**Band gap, effective hole mass and effective electron mass of crystals that contain arsenic: calculated values**

In the table that follows, 16 crystals that contain arsenic are listed together with their band gap, effective hole mass and effective electron mass. These values were not measured but calculated, with TASK in GPAW. The crystal structures had been relaxed beforehand with PBEsol. The mean atomic mass was derived from the formula of each crystal rather than from the calculations.

| crystal | structure | mean atomic mass (u) | band gap (eV) | hole mass (mₑ) | electron mass (mₑ) |
|---|---|---|---|---|---|
| Sc2AsPO8 | I-4m2 | 27.0 | 5.467 | 3.1 | 0.85 |
| AlAs | zinc blende | 51.0 | 2.452 | 0.3 | 0.31 |
| Al2GaAs3 | I-4m2 | 58.1 | 2.365 | 0.3 | 0.20 |
| MgHfAs2 | I-42d | 88.2 | 2.011 | 1.5 | 0.79 |
| Mg2HfSiAs4 | I-4 | 69.4 | 1.842 | 1.4 | 0.49 |
| Li3As | P6_3/mmc | 23.9 | 1.729 | 0.6 | 0.31 |
| GaAs | zinc blende | 72.3 | 1.632 | 0.2 | 0.08 |
| Al2SbAs | P3m1 | 62.7 | 1.619 | 0.3 | 0.17 |
| BAs | zinc blende | 42.9 | 1.587 | 0.2 | 0.27 |
| ZrCoAs | half-Heusler | 75.0 | 1.531 | 1.0 | 2.01 |
| NaMnAs | P4/nmm | 50.9 | 1.379 | 0.5 | 1.61 |
| B3Sb2As | Imm2 | 58.5 | 1.012 | 0.2 | 0.28 |
| PtAsN | P2_13 | 94.7 | 0.982 | 0.4 | 0.32 |
| SrCdAsBr | Pmm2 | 88.7 | 0.802 | 0.8 | 0.30 |
| InAs | zinc blende | 94.9 | 0.679 | 0.1 | 0.04 |
| PtAs2 | Pa-3 | 115.0 | 0.487 | 0.2 | 0.12 |

The effective electron mass ranged from 0.04 mₑ for InAs to 2.01 mₑ for ZrCoAs. As a tendency, the effective electron mass increased along with the effective hole mass across the table.

An exception was found in Mg2HfSiAs4 and NaMnAs. Although the effective hole mass was larger for Mg2HfSiAs4 (1.4 mₑ) than for NaMnAs (0.5 mₑ), the effective electron mass of Mg2HfSiAs4 was smaller: 0.49 mₑ against 1.61 mₑ. The comparison of Al2SbAs with B3Sb2As gave one more exception. In spite of the larger effective hole mass of Al2SbAs, 0.3 mₑ compared with 0.2 mₑ, its effective electron mass of 0.17 mₑ was smaller than the 0.28 mₑ of B3Sb2As. The series BAs 0.27 mₑ, AlAs 0.31 mₑ, GaAs 0.08 mₑ, InAs 0.04 mₑ, in which one element moved down its group, showed no steady trend in the effective electron mass.